## Overview of c-axis lattice thermal conductivity at 300 K and minimum direct gap in crystals that contain magnesium

Below are the c-axis lattice thermal conductivity at 300 K and minimum direct gap of 8 crystals that contain magnesium. All values were calculated with r2SCAN using VASP.

| crystal | structure | c-axis lattice thermal conductivity at 300 K (W/(m K)) | minimum direct gap (eV) |
|---|---|---|---|
| Mg4ZnO5 | I4/mmm | 16.24 | 4.49 |
| Mg3Zn2O5 | R-3m | 7.07 | 3.64 |
| MgHfN2 | R-3m | 13.58 | 2.82 |
| MgAl2Se4 | I-42m | 7.78 | 2.78 |
| CaMg2AsP | P3m1 | 4.98 | 2.69 |
| MgZnTe2 | P-4m2 | 11.55 | 2.10 |
| CsMg4P3 | P4/mmm | 1.19 | 1.86 |
| RbMgSb | P4/nmm | 1.40 | 1.53 |

Crystals with a higher c-axis lattice thermal conductivity at 300 K mostly have a larger minimum direct gap as well. Compared with Mg3Zn2O5, MgZnTe2 has the higher c-axis lattice thermal conductivity at 300 K (11.55 W/(m K) against 7.07 W/(m K)), yet its minimum direct gap, at 2.10 eV against 3.64 eV, is smaller. Averaged over the 3 crystals that contain zinc, the minimum direct gap is 3.41 eV. For the rest it is 2.34 eV.